For 14 films with (110) faces, we calculated the work function and density of states near the Fermi level with r2SCAN, using VASP. The results are collected in the following table. The crystal structures had been relaxed with PBE before these calculations.

| crystal | crystal structure | film | work function (eV) | DOS within 0.2 eV of the Fermi level (states/eV per atom) |
|---|---|---|---|---|
| Pt(110) | fcc | 5.6 Å | 5.6 | 1.81 |
| CoNiSi4(110) | I4_1/amd | 5.7 Å | 5.0 | 0.54 |
| AlCo(110) | CsCl type | 12.1 Å | 4.9 | 0.48 |
| TaNbRu2(110) | P4/mmm | 8.7 Å | 4.7 | 0.94 |
| AlAgRhRu(110) | F-43m | 8.7 Å | 4.7 | 1.34 |
| AlNiAg(110) | I4mm | 6.4 Å | 4.6 | 0.38 |
| Al4CuPt(110) | Cmme | 8.9 Å | 4.6 | 0.39 |
| Mo(110) | bcc | 15.7 Å | 4.6 | 0.71 |
| Zn2GaNi3(110) | P4/mmm | 3.9 Å | 4.5 | 0.63 |
| MnNi(110) | CsCl type | 6.2 Å | 4.5 | 0.52 |
| MgCd(110) | Pmma | 8.2 Å | 3.9 | 0.34 |
| ZrTaC2(110) | P4/mmm | 4.6 Å | 3.0 | 0.28 |
| Hf6C5(110) | C2/m | 9.4 Å | 2.9 | 0.43 |
| Hf2CN(110) | P4/mmm | 4.6 Å | 2.5 | 0.32 |

Of all crystals here, ZrTaC2(110) comes out with the lowest density of states near the Fermi level, 0.28 states/eV per atom. At the other end is Pt(110), with 1.81 states/eV per atom. Crystals with a higher density of states near the Fermi level mostly have a larger work function as well. An exception: Mo(110) has a density of states near the Fermi level of 0.71 states/eV per atom and AlCo(110) one of 0.48 states/eV per atom, so the density of states near the Fermi level of Mo(110) is higher. Even so, the work function of Mo(110) (4.6 eV) is smaller than that of AlCo(110) (4.9 eV). Splitting the table helps here: the 3 crystals that contain carbon have an average density of states near the Fermi level of 0.34 states/eV per atom, the other crystals one of 0.73 states/eV per atom.